## Computed mean nearest-neighbour distance and surface energy across films with (111) faces

We report the mean nearest-neighbour distance and surface energy of 8 films with (111) faces. The values were obtained from PET-OMat-S calculations in UPET 0.3.1.

```
crystal     crystal structure    film  mean nearest-neighbour distance (Å)  surface energy (J/m²)
La3In(111)         Cu3Au type  14.7 Å                               3.4848                    0.6
La3Sn(111)         Cu3Au type   8.7 Å                               3.4560                    0.7
Zr3Cd(111)         Cu3Au type   5.1 Å                               3.0173                    1.4
Au(111)                   bcc   8.4 Å                               2.7706                    0.9
Mo(111)                   bcc   8.1 Å                               2.5839                    3.1
Ni3Cu(111)         Cu3Au type   8.1 Å                               2.4659                    1.9
Co(111)                   fcc  16.2 Å                               2.4612                    2.1
Fe(111)                   bcc   4.1 Å                               2.3160                    2.7
```

The highest surface energy in the table belongs to Mo(111), at 3.1 J/m², and the lowest surface energy to La3In(111), at 0.6 J/m². The mean nearest-neighbour distance mostly decreases as the surface energy increases, so a higher surface energy usually means a smaller mean nearest-neighbour distance. A departure from this pattern appears for Mo(111) and Co(111). The surface energy is higher for Mo(111) (3.1 J/m²) than for Co(111) (2.1 J/m²), yet the mean nearest-neighbour distance is larger for Mo(111) (2.5839 Å) than for Co(111) (2.4612 Å).